Calculated lattice parameter c and density of crystals of the WC type

I calculated the lattice parameter c and density of 10 crystals of the WC type with MACE-MPA-0, using MACE 0.3.16, and collected the results in the table below.

```
crystal	c (Å)	density (g/cm³)
CrP	2.890	5.7
MoP	3.142	7.4
MoB	2.965	7.8
InCu	4.051	8.0
FeNi	4.116	8.3
MnFe	3.995	8.9
NiCu	4.163	8.9
ZrHf	5.109	9.7
HfGa	4.530	10.5
WP	3.242	12.4
```

I find the largest lattice parameter c for ZrHf (5.109 Å) and the smallest lattice parameter c for CrP (2.890 Å). On the whole, a larger lattice parameter c goes with a higher density in this table. This does not hold for NiCu and WP: NiCu has the larger lattice parameter c of the two, 4.163 Å against 3.242 Å, and still the lower density, 8.9 g/cm³ against 12.4 g/cm³.